A look at change in volume per atom and distance to the site's neighbours in point defects in crystals that contain tungsten

Calculations with PBEsol, run in the unnamed code, supplied the change in volume per atom and distance to the site's neighbours of the 9 point defects in crystals that contain tungsten collected in the table below.

| crystal | crystal structure | defect | change in volume (%) | mean distance to neighbours (Å) |
|---|---|---|---|---|
| WB4 | Immm | Mo-doped, +1.5% biaxial strain in the (001) plane, cell of 30 atoms | 0.0 | 2.290 |
| ReW6 | C2/m | 16.7% V | -2.5 | 2.678 |
| Ni4W | I4/m | Pt-doped, cell of 30 atoms | 1.6 | 2.578 |
| WMo5 | P2/m | 16.7% Ta | 0.3 | 2.737 |
| WMoSi4 | Imma | 25% Mn | -1.7 | 2.555 |
| WO3 | P4/ncc | Ru-doped, cell of 32 atoms | -0.7 | 1.852 |
| WSi2 | P6_222 | 5.56% As | 1.1 | 2.654 |
| WSiGe | I4mm | Ga-doped, cell of 27 atoms | 0.0 | 2.668 |
| W5Si6Ge4 | Cm | As-doped, cell of 30 atoms | 0.2 | 2.668 |

The change in volume per atom and the distance to the site's neighbours show no clear connection in this table. Of all the crystals listed, WMo5 with 16.7% Ta has the largest distance to the site's neighbours, namely 2.737 Å, and Ru-doped WO3 the smallest, namely 1.852 Å.